For 8 films that contain tin I calculated the work function and surface energy with PBE, using CP2K, and the following table sets out the results.

```
crystal,crystal structure,film,work function (eV),surface energy (J/m²)
NiCu2Sn(100),Ama2,4.3 Å,4.593,0.9
CaSn(100),Cmcm,4.8 Å,2.976,0.8
LiCuSn2(11-20),P-3m1,8.5 Å,4.094,0.7
Li2AgSn(110),Heusler,9.2 Å,3.656,0.6
SnPb4S5(100),I4/mmm,6.3 Å,3.939,0.5
SnPbSe2(11-20),R-3m,6.5 Å,4.286,0.5
Ba2Sn(010),Pnma,8.5 Å,2.496,0.5
Sn3Te2(010),P2_1/m,8.1 Å,4.268,0.2
```

I can make out no clear relation between work function and surface energy in this table. If we sort the table by surface energy, Sn3Te2(010) comes at one end with 0.2 J/m² and NiCu2Sn(100) at the other with 0.9 J/m².